### Results for crystals that contain silicon: linear thermal expansion coefficient at 300 K and isotopically pure lattice thermal conductivity at 300 K

The table below lists the linear thermal expansion coefficient at 300 K and isotopically pure lattice thermal conductivity at 300 K of 9 crystals that contain silicon. All values were calculated with PBEsol in VASP.

```
crystal       structure  linear thermal expansion at 300 K (×10⁻⁶/K)  lattice thermal conductivity at 300 K, single isotopes (W/(m K))
Zr2SiGeO8           I-4                                            4                                                             10.91
MgSiO3              R-3                                            7                                                             24.27
HfPtSi     half-Heusler                                            6                                                             28.25
Si7Sn             P-4m2                                            3                                                             36.36
Si2Sn          I4_1/amd                                           12                                                             41.36
Si3Ge               R3m                                            4                                                             76.13
Si3Ge             P-4m2                                            3                                                             76.14
Si3C5             P-43m                                            3                                                            252.16
SiC7              P-43m                                            2                                                            305.56
```

The isotopically pure lattice thermal conductivity at 300 K mostly runs against the linear thermal expansion coefficient at 300 K, so that a larger linear thermal expansion coefficient at 300 K tends to come with a lower isotopically pure lattice thermal conductivity at 300 K. One exception is Si2Sn compared with Zr2SiGeO8: its linear thermal expansion coefficient at 300 K is larger, 12 ×10⁻⁶/K against 4 ×10⁻⁶/K, but its isotopically pure lattice thermal conductivity at 300 K of 41.36 W/(m K) is higher than the 10.91 W/(m K) of Zr2SiGeO8.